The following table gives calculated values for 6 point defects in crystals that contain nitrogen. The maximum atomic spin moment and gap between filled and empty levels were computed with PBE, and all runs were performed with GPAW.

```
crystal	crystal structure	defect	max. spin moment of an atom (μB)	gap between filled and empty levels (eV)
ScAl2InN4	Pm	Ge-doped, cell of 32 atoms	0.133	0.10
BN	–	Se-doped, sheet, cell of 32 atoms	0.047	0.51
Al6C3N2	R-3m	C vacancy (4-fold site), cell of 32 atoms	0.000	0.05
InAlN2	P3m1	6.25% C	0.163	0.00
Si2GeN4	P2_1/m	C-doped, cell of 28 atoms	0.226	0.57
Ge3Sn3N8	P-6	6.25% Si	0.195	0.00
```

The maximum atomic spin moment ranges from 0.000 μB for the C vacancy in Al6C3N2 to 0.226 μB for C-doped Si2GeN4. Within this set of crystals, the gap between filled and empty levels gives no reliable indication of the maximum atomic spin moment.